We calculated the longitudinal speed of sound and formation energy for 18 crystals that contain titanium with r2SCAN in the unnamed code. The results are given in the table. We obtained the mean atomic mass from the formula of each crystal, not from the calculations.

```
crystal	structure	mean atomic mass (u)	longitudinal speed of sound (km/s)	formation energy (eV/atom)
TiPt3	Cu3Au type	158	4.891	-0.9219
TiAlIr	I4mm	89	5.426	-0.8026
TiAlCuW	F-43m	81	5.041	0.0837
TiCu2Mo	Pmmm	68	5.372	0.0931
TiCo6Mo	P-6m2	62	6.979	0.0125
Ti3Co4Ag	R-3m	61	5.759	-0.1443
TiAlRu	I4mm	59	6.690	-0.6770
ZrHfTi2N4	I-4m2	53	7.882	-1.8869
TiAl2Mo3C2	P3m1	52	7.462	-0.4030
BaSrTiSnO6	I-4	49	7.029	-2.9424
TiNb2MoN4	P3m1	48	8.821	-1.1272
HfTi3C4	P4/mmm	46	8.429	-1.0227
Ti6AlSnC2	Fm-3m	46	7.160	-0.6925
TiNbAlC	P-6m2	45	7.957	-0.7556
TiAl10W	P312	42	7.067	-0.1951
ZrTiC2	I4_1/amd	41	8.980	-0.9681
Ti2NbC2N	I4mm	38	9.655	-1.2295
CaTiO3	cubic perovskite	27	9.413	-3.3847
```

When the crystals were compared by longitudinal speed of sound and by mean atomic mass, a higher longitudinal speed of sound was mostly matched by a lower mean atomic mass. One exception was TiNb2MoN4. Its longitudinal speed of sound of 8.821 km/s was higher than the 7.067 km/s of TiAl10W, but its mean atomic mass of 48 u was higher than the 42 u of TiAl10W.

For the 3 entries that contain niobium, the mean longitudinal speed of sound came to 8.811 km/s, whereas the other entries gave 6.905 km/s. Of all entries, Ti2NbC2N had the highest longitudinal speed of sound (9.655 km/s) and TiPt3 the lowest longitudinal speed of sound (4.891 km/s).